Below are work function and density of states near the Fermi level of 10 films with (100) faces that contain platinum. All values were calculated with PBE using CP2K 2026.2.

| crystal | crystal structure | film | work function (eV) | DOS within 0.2 eV of the Fermi level (states/eV per atom) |
|---|---|---|---|---|
| PtSi(100) | Pnma | 11.3 Å | 5.0 | 0.285 |
| NiPtSi2(100) | Pmn2_1 | 10.5 Å | 4.8 | 0.372 |
| CoNi2PtSi4(100) | P2_1/m | 7.7 Å | 5.2 | 0.468 |
| Al6CuPt2(100) | I4/mmm | 4.2 Å | 4.3 | 0.611 |
| PtMo(100) | Pmma | 11.2 Å | 5.0 | 0.966 |
| Hf4CdPt(100) | – | 12 Å, Hf at the surface | 4.2 | 1.147 |
| Ti2NiPt(100) | – | 9 Å, Ni at the surface | 4.0 | 1.258 |
| Ti2AuPt(100) | – | 9 Å, Au at the surface | 4.6 | 1.281 |
| AuPdPt3(100) | – | 8 Å, Au at the surface | 5.4 | 1.394 |
| Pd2Pt3(100) | – | 8 Å, Pd at the surface | 5.2 | 1.713 |

Sorting by density of states near the Fermi level gives no recognizable pattern in work function.